**Computed mean nearest-neighbour distance and net spin moment per atom of crystals of three elements**

Here we gather the calculated mean nearest-neighbour distance and net spin moment per atom of 6 crystals of three elements. Every value was obtained with r2SCAN using VASP.

| crystal | structure | mean nearest-neighbour distance (Å) | net moment per atom (μB) |
|---|---|---|---|
| Dy2NiIr | Heusler | 2.9252 | 2.441 |
| FePd2Pt | Heusler | 2.6771 | 1.040 |
| Co3RhRu | Cm | 2.5562 | 1.575 |
| Cr4Se3S3 | R3 | 2.4374 | 0.000 |
| NaMnF3 | cubic perovskite | 2.2378 | 1.000 |
| GdGa3O6 | C2/m | 1.9063 | 0.700 |

The table suggests that the mean nearest-neighbour distance follows the net spin moment per atom in the same direction, so that a larger net spin moment per atom generally goes along with a larger mean nearest-neighbour distance. Compare Co3RhRu with FePd2Pt: Co3RhRu has the larger net spin moment per atom, 1.575 μB against 1.040 μB, while its mean nearest-neighbour distance of 2.5562 Å is smaller than the 2.6771 Å of FePd2Pt. The two ends of the table in mean nearest-neighbour distance are Dy2NiIr, with 2.9252 Å, and GdGa3O6, with 1.9063 Å, the former having the largest mean nearest-neighbour distance and the latter the smallest mean nearest-neighbour distance.